Calculated volume per atom, formation energy and net spin moment per atom outside the frozen 4f shells of crystals that contain thulium

The table below lists the volume per atom, formation energy and net spin moment per atom outside the frozen 4f shells of 9 crystals that contain thulium, calculated with PBE+U in VASP. The mean atomic mass is not a calculated result. It follows directly from the formula.

| crystal | volume per atom (Å³) | formation energy (eV/atom) | net moment per atom, without frozen 4f (μB) | mean atomic mass (u) |
|---|---|---|---|---|
| EuTmHg2Sn (P4_2/mnm) | 27.7 | -0.432 | 1.41 | 168.16 |
| SrTmMnO4 (Pbcn) | 13.0 | -2.982 | 0.57 | 53.64 |
| CaTmMn2O6 (Pmc2_1) | 11.1 | -2.807 | 0.70 | 41.49 |
| GdTmMnB2 (Pnma) | 17.3 | -0.059 | 1.30 | 80.55 |
| TmCrO3 (Pnma) | 11.1 | -3.248 | 0.00 | 53.78 |
| RbTmCoF6 (Imma) | 18.9 | -3.453 | 0.00 | 47.48 |
| Ca2TmMn4O8 (Amm2) | 13.8 | -2.481 | 0.02 | 39.79 |
| Ba2TmVO6 (Fm-3m) | 14.2 | -3.236 | 0.00 | 59.05 |
| SrTmCrO4 (P2_1/c) | 13.1 | -3.221 | 0.00 | 53.22 |

Averaged over the 6 crystals that contain oxygen, the net spin moment per atom outside the frozen 4f shells is 0.21 μB. The remaining crystals average 0.90 μB. There is a clear tendency in the table. Crystals whose formation energy is higher usually have a net spin moment per atom outside the frozen 4f shells that is larger. EuTmHg2Sn and GdTmMnB2 break the rule: GdTmMnB2 has a higher formation energy (-0.059 eV/atom against -0.432 eV/atom) and still a smaller net spin moment per atom outside the frozen 4f shells (1.30 μB against 1.41 μB).

Keep in mind that such calculations cannot show whether every one of these crystals can be made, and some are known only on paper.